## Crystals of space group Fm-3m: formation energy and volume per atom

A table of 6 crystals of space group Fm-3m is given below, with the formation energy and volume per atom of each. These quantities were computed with MACE-MPA-0, and MACE 0.3.16 was used for the calculations.

```
crystal  formation energy (eV/atom)  volume per atom (Å³)
Fe3Rh                         0.004                 12.82
K2SeBr6                      −1.059                 34.56
CuPt7                        −0.074                 15.21
K2SnBr6                      −1.348                 35.65
AlAg3                        −0.040                 17.11
AlRu3                        −0.044                 13.92
```

The smallest volume per atom in this set, 12.82 Å³, belongs to Fe3Rh, and the largest volume per atom, 35.65 Å³, belongs to K2SnBr6. As a rule, crystals with a larger volume per atom are seen to have a lower formation energy, although there are exceptions. An exception to this tendency is formed by AlAg3 and CuPt7. The volume per atom of AlAg3 is larger (17.11 Å³ against 15.21 Å³), yet its formation energy (−0.040 eV/atom) is higher than that of CuPt7 (−0.074 eV/atom).